### Maximum atomic spin moments in crystals that contain palladium

The maximum atomic spin moments of 9 crystals that contain palladium follow. They were calculated with FLEUR MaX-R8.1, using WC. The crystal structures were relaxed beforehand with a different method, LDA. Unlike the other columns, the mean atomic mass follows from the formula.

| crystal | mean atomic mass (u) | max. spin moment of an atom (μB) |
|---|---|---|
| Mn3Pd3SiGe2 (P-62m) | 73.0 | 3.24 |
| Fe3Pd (R-3m) | 68.5 | 2.65 |
| MnPdGe (P-62m) | 78.0 | 3.32 |
| Fe7Pd (Im-3m) | 62.2 | 2.46 |
| Fe2Pd9Pt (P4/mmm) | 105.4 | 3.19 |
| CrPdO2 (C2/m) | 47.6 | 2.25 |
| Co5NiPd2 (P3m1) | 70.8 | 1.78 |
| MnPdSi (P-62m) | 63.1 | 3.12 |
| Mn3Pd3Si2Ge (P-6) | 68.1 | 3.18 |

The largest maximum atomic spin moment belongs to MnPdGe, at 3.32 μB. The smallest maximum atomic spin moment belongs to Co5NiPd2, at 1.78 μB. The mean atomic mass and the maximum atomic spin moment tend to rise together. A higher mean atomic mass usually comes with a larger maximum atomic spin moment. Not every pair fits. For Co5NiPd2 the mean atomic mass is 70.8 u and the maximum atomic spin moment is 1.78 μB. For MnPdSi they are 63.1 u and 3.12 μB. The maximum atomic spin moment of Co5NiPd2 is smaller, although its mean atomic mass is higher.